**A look at films with (100) faces through their electron affinity and band gap**

For 14 films with (100) faces, we calculated the electron affinity and band gap with SCAN, using VASP. The results are collected in the table that follows. Before these calculations, each structure was relaxed with another method, r2SCAN.

```
crystal          crystal structure              film  electron affinity (eV)  band gap (eV)
ZrSiSe(100)                 P4/nmm             7.2 Å                    4.65           0.21
Si3Sn(100)                    P2/m  17.1 Å, H-capped                    3.93           0.55
YScN2(100)                  P4/nmm            10.1 Å                    2.22           0.86
AlIn2SbAs2(100)               Imm2             8.7 Å                    3.90           1.14
In3SbAs2(100)                I-4m2             4.4 Å                    3.75           1.19
B3P2N(100)                    Imm2             7.5 Å                    4.64           1.20
SiGe(100)                     Ama2   9.8 Å, H-capped                    3.46           1.21
SiSn(100)                     Imm2   8.4 Å, H-capped                    3.39           1.32
RbKS3(100)                  Cmc2_1            11.0 Å                    3.06           1.77
ZrHfTi2O8(100)                Imm2            10.1 Å                    5.41           2.03
Cd2Sn3O8(100)                 C2/m            10.6 Å                    4.44           2.15
Sr2TiSnO6(100)                I4/m            11.2 Å                    3.48           3.07
SiGeO4(100)                   Cmmm            12.1 Å                    4.94           3.52
K2HBrO(100)                 P2_1/m            12.6 Å                    0.73           3.96
```

The electron affinity ranges from 0.73 eV for K2HBrO(100) up to 5.41 eV for ZrHfTi2O8(100). There is no evident pattern connecting the band gap with the electron affinity among these crystals.